# Volume per atom and formation energy across crystals of space group Cm that contain arsenic

Below are calculated volume per atom and formation energy for 15 crystals of space group Cm that contain arsenic. Method: PBEsol, program: VASP.

| crystal | volume per atom (Å³) | formation energy (eV/atom) |
|---|---|---|
| Al2Ga2AsN3 | 13.46 | −0.58 |
| Ga2In4Sb2AsP3 | 26.68 | −0.15 |
| Al4SbAsP2 | 23.08 | −0.37 |
| AlIn6As5N2 | 23.11 | −0.08 |
| In4SbAsP2 | 28.28 | −0.13 |
| Al5Sb4As | 28.01 | −0.16 |
| Ga4SbAsP2 | 22.70 | −0.26 |
| Al2In4SbAs5 | 27.34 | −0.21 |
| AlGaIn4Sb4As2 | 30.37 | −0.12 |
| In6As5P | 27.77 | −0.19 |
| In5Sb2As3 | 30.70 | −0.13 |
| HfCrAs4 | 17.07 | −0.41 |
| GaIn5Sb5As | 32.50 | −0.08 |
| Mg6Bi3As | 25.90 | −0.31 |
| Sc2AsN | 18.91 | −1.38 |

Here one element moves down its group (Al4SbAsP2 −0.37 eV/atom, Ga4SbAsP2 −0.26 eV/atom, In4SbAsP2 −0.13 eV/atom), and the formation energy keeps rising. On the whole, volume per atom goes up with formation energy: where the formation energy is higher, the volume per atom tends to be larger too. Compare AlIn6As5N2 and Al5Sb4As: AlIn6As5N2 has a formation energy of −0.08 eV/atom and Al5Sb4As one of −0.16 eV/atom, so AlIn6As5N2 has the higher formation energy. Its volume per atom is smaller, though: 23.11 Å³ for AlIn6As5N2, 28.01 Å³ for Al5Sb4As. Averaged over the 3 crystals that contain nitrogen, the formation energy is −0.68 eV/atom. For the rest it is −0.21 eV/atom.